**Point defects in crystals that contain indium and their calculated maximum shift of a host atom, outward shift of the neighbours and defect formation energy**

Calculated maximum shift of a host atom, outward shift of the neighbours and defect formation energy for 16 point defects in crystals that contain indium are given in the table. The calculations used SevenNet-l3i5 as implemented in SevenNet 0.13.0.

```
crystal       crystal structure                                                      defect  max. shift of a host atom (Å)  mean outward shift of neighbours (Å)  defect formation energy (eV)
Al2GaInP4                   R3m  Ga-on-P antisite (next to 3 Al and 1 Ga), cell of 32 atoms                            0.1                                 0.111                         2.215
ScInO3                      R-3                         In-on-Sc antisite, cell of 40 atoms                            0.1                                 0.054                         4.906
AlInAsP                      Pm                  Al vacancy (site 2 of 3), cell of 23 atoms                            0.3                                -0.241                         2.853
Al2Ga3In2As7                 Cm        As vacancy (next to 2 Ga and 2 In), cell of 27 atoms                            0.7                                -0.288                         1.985
InGaZnO4                    R3m                         In-on-Ga antisite, cell of 28 atoms                            0.2                                 0.130                         1.224
Al3Ga2InP6                 P31m                                Al vacancy, cell of 35 atoms                            0.2                                -0.172                         3.869
Sc2GaInO6                    Cm           Ga-on-Sc antisite (site 2 of 2), cell of 30 atoms                            0.4                                -0.026                         4.084
Sr11Al4In3                Fm-3m           In-on-Sr antisite (6-fold site), cell of 36 atoms                            0.3                                -0.067                         0.526
AlIn4P5                     R3m                   P vacancy (site 1 of 5), cell of 29 atoms                            0.6                                -0.335                         2.007
Al3Ga2InN6                 P3m1                  Ga vacancy (site 2 of 2), cell of 35 atoms                            0.3                                 0.264                         6.912
GaInN2                     P3m1                          N-on-Ga antisite, cell of 36 atoms                            0.4                                 0.136                         5.683
Sc2AlIn3N6                   Pm   N vacancy (next to 1 Al, 3 In and 2 Sc), cell of 23 atoms                            0.2                                -0.004                         1.867
AlGa3In2Sb6                  Cm           In-on-Sb antisite (site 1 of 6), cell of 24 atoms                            0.0                                 0.015                         0.682
Ga4In2Sb3P3                Pmm2                  Sb vacancy (site 2 of 2), cell of 23 atoms                            0.6                                -0.269                         1.269
GaInTeSe                      –                  Ga-on-Te antisite, sheet, cell of 36 atoms                            0.1                                 0.071                         1.380
GaInP2                      R3m  In-on-P antisite (next to 1 Ga and 3 In), cell of 28 atoms                            0.3                                 0.208                         1.837
```

I see no clear relation between the defect formation energy and the outward shift of the neighbours in this table. The defect energies are for neutral defects, with atoms exchanged against the pure elements.